Calculated work function, surface energy and mean nearest-neighbour distance of films with (110) faces

Values of work function, surface energy and mean nearest-neighbour distance are given for 7 films with (110) faces. All were obtained from LDA calculations performed with SIESTA.

\begin{tabular}{lrrrrr}
\hline
crystal & crystal structure & film & work function (eV) & surface energy (J/m²) & mean nearest-neighbour distance (Å) \\
\hline
AuPd(110) & P4/mmm & 12.0 Å & 5.693 & 1.96 & 2.757 \\
Pd(110) & fcc & 5.5 Å & 5.290 & 2.36 & 2.649 \\
PdSi(110) & P4/nmm & 9.6 Å & 5.050 & 1.16 & 2.419 \\
CdS(110) & rock salt & 13.4 Å & 5.044 & 0.94 & 2.606 \\
FeSi2(110) & fluorite & 7.6 Å & 4.858 & 1.96 & 2.301 \\
AlNi(110) & CsCl type & 12.1 Å & 4.801 & 2.05 & 2.420 \\
HfTaC2(110) & P4/mmm & 6.8 Å & 3.480 & 2.03 & 2.190 \\
\hline
\end{tabular}

Of the crystals listed, Pd(110) has the highest surface energy (2.36 J/m²) and CdS(110) the lowest (0.94 J/m²). The surface energy does not vary in any consistent way with the work function among these crystals.